### Table of density, mean nearest-neighbour distance and maximum zone-centre phonon frequency without LO shift for crystals that contain arsenic

For 11 crystals that contain arsenic, the table gives the density, mean nearest-neighbour distance and maximum zone-centre phonon frequency without LO shift as calculated with vdW-DF-C09 in SIESTA. Mean atomic masses come straight from the formula, not from the calculations.

```
crystal,structure,density (g/cm³),mean nearest-neighbour distance (Å),"max. phonon at Γ, no LO shift (cm⁻¹)",mean atomic mass (u)
BiAs,R3m,8.379,2.86,150,142.0
LiAsBr4,R-3m,4.588,2.74,272,66.9
In3Sb2As,Imm2,5.577,2.72,213,110.5
InAs,zinc blende,5.489,2.65,218,94.9
AlIn3As4,P-43m,5.102,2.55,329,83.9
GaInAs2,P-4m2,5.322,2.54,237,83.6
AlGa2SbAs2,P3m1,4.751,2.51,364,73.0
Ga3AlAs4,P-43m,4.758,2.47,356,67.0
AlAs,zinc blende,3.636,2.47,360,51.0
GaAs,zinc blende,5.163,2.47,268,72.3
B2AsN,P-6m2,3.555,1.77,1200,27.6
```

The density ranges from 3.555 g/cm³ for B2AsN to 8.379 g/cm³ for BiAs. On the whole, the density is higher where the mean atomic mass is higher. AlIn3As4 goes against this tendency. Its mean atomic mass is higher than that of GaInAs2 (83.9 u against 83.6 u), yet its density, 5.102 g/cm³, is lower than the 5.322 g/cm³ of GaInAs2. In this pair the less dense crystal is AlIn3As4, despite its heavier atoms. Each atom takes up more room (27.3 Å³ against 26.1 Å³ for GaInAs2), and because density is mean atomic mass divided by volume per atom, that explains the result. For AlAs 3.636 g/cm³, GaAs 5.163 g/cm³, InAs 5.489 g/cm³, where a single element moves down its group, the density rises every time.